The following table holds calculated minimum direct gap, ionisation energy and electron affinity for 11 sheets that contain indium. We run all calculations with HSE06 in VASP 6.6.1. We relax the crystal structures with PBE+D3(BJ) before these calculations.

\begin{tabular}{lrrrr}
\hline
crystal & form & minimum direct gap (eV) & ionisation energy (eV) & electron affinity (eV) \\
\hline
InClO & 2 layers & 4.2 & 8.72 & 4.72 \\
InAgCl4 & 2 layers & 3.4 & 7.67 & 4.29 \\
InS & 2 layers & 2.3 & 6.61 & 4.30 \\
GaInSeS & single layer & 2.3 & 6.39 & 4.11 \\
InAgI4 & single layer & 1.9 & 6.30 & 4.65 \\
InSe & parallel, Se over a hollow & 1.8 & 6.05 & 4.27 \\
InBiTeSe2 & single layer & 1.0 & 5.67 & 4.71 \\
InTe & turned 180°, Te over Te & 1.9 & 5.57 & 3.71 \\
Ga5InTe6 & single layer & 2.0 & 5.35 & 3.32 \\
GaInTe2 & 2 layers & 1.5 & 5.27 & 3.83 \\
InCuTe2 & 2 layers & 1.3 & 4.93 & 3.65 \\
\hline
\end{tabular}

As a rule, where the electron affinity is larger, the ionisation energy is higher too. Compare InBiTeSe2 with InAgCl4: InBiTeSe2 has the larger electron affinity, 4.71 eV against 4.29 eV, while its ionisation energy of 5.67 eV is lower than the 7.67 eV of InAgCl4.